A comparison of Fermi velocity, lattice parameter a and formation energy across crystals with the rock-salt structure

The table below lists the Fermi velocity, lattice parameter a and formation energy of 16 crystals with the rock-salt structure, as calculated with PBE in VASP 6.6.1.

\begin{tabular}{lrrr}
\hline
crystal & mean Fermi velocity (×10⁵ m/s) & a (Å) & formation energy (eV/atom) \\
\hline
EuSe & 1.42 & 6.096 & -2.05 \\
VO & 3.06 & 4.252 & -1.46 \\
TmN & 0.72 & 4.826 & -1.32 \\
ErAs & 0.73 & 5.830 & -1.30 \\
ScSb & 6.53 & 5.891 & -0.94 \\
TbBi & 0.65 & 6.403 & -0.92 \\
VB & 4.22 & 4.283 & -0.43 \\
AlP & 6.50 & 5.071 & -0.34 \\
PdSb & 10.48 & 5.549 & -0.24 \\
VH & 2.94 & 3.946 & -0.16 \\
GaP & 8.05 & 5.159 & -0.01 \\
NiSb & 8.52 & 5.264 & 0.00 \\
SnSb & 13.13 & 6.189 & 0.01 \\
InP & 7.03 & 5.537 & 0.01 \\
AlSb & 8.83 & 5.761 & 0.04 \\
GeSb & 14.00 & 5.820 & 0.14 \\
\hline
\end{tabular}

At the extremes of the table are GeSb, whose formation energy of 0.14 eV/atom is the highest formation energy listed, and EuSe, whose formation energy of -2.05 eV/atom is the lowest formation energy. In general, the Fermi velocity increases with the formation energy, although the correspondence is not strict. TbBi departs from this tendency. Its formation energy is higher than that of VO (-0.92 eV/atom against -1.46 eV/atom), yet its Fermi velocity is lower (0.65 ×10⁵ m/s against 3.06 ×10⁵ m/s). In the series AlP -0.34 eV/atom, GaP -0.01 eV/atom, InP 0.01 eV/atom, a single element is replaced by the next one down its group, and the formation energy rises at each step. Of the crystals in the table, 6 contain antimony. Their mean formation energy is -0.16 eV/atom, while that of the remaining crystals is -0.80 eV/atom.